This entry lists 7 crystals that contain bismuth together with their minimum optical phonon frequency, formation energy and volume per atom, which I obtained from PBE+D3(BJ) calculations in Quantum ESPRESSO 7.5.

| crystal | structure | min. optical phonon at Γ (cm⁻¹) | formation energy (eV/atom) | volume per atom (Å³) |
|---|---|---|---|---|
| CaBiS2F | P4/nmm | 30.77 | -1.889 | 21.124 |
| BiTeCl | P6_3mc | 20.58 | -0.638 | 32.246 |
| Bi2Se3 | R-3m | 43.33 | -0.398 | 28.128 |
| BiTeF | P6_3mc | 10.46 | -1.115 | 26.678 |
| Bi2Te3 | R-3m | 43.09 | -0.231 | 33.426 |
| BaBiS2F | P4/nmm | -95.97 | -1.883 | 24.506 |
| SrBiS2F | P4/nmm | 20.29 | -1.923 | 22.528 |

Bi2Te3 has the highest formation energy in the table, -0.231 eV/atom, and SrBiS2F the lowest, -1.923 eV/atom. I see the formation energy and the volume per atom rising together in most cases: a crystal with a higher formation energy usually has a larger volume per atom. CaBiS2F does not fit this: its formation energy is higher than that of SrBiS2F (-1.889 eV/atom against -1.923 eV/atom), yet its volume per atom is smaller (21.124 Å³ against 22.528 Å³). The formation energy along CaBiS2F -1.889 eV/atom, SrBiS2F -1.923 eV/atom, BaBiS2F -1.883 eV/atom goes up at some steps and down at others. I get a mean formation energy of -1.898 eV/atom for the 3 crystals that contain sulfur and -0.596 eV/atom for the remaining ones. I list imaginary phonon frequencies as negative numbers in the table. Where one appears, the structure is not stable in the form given here.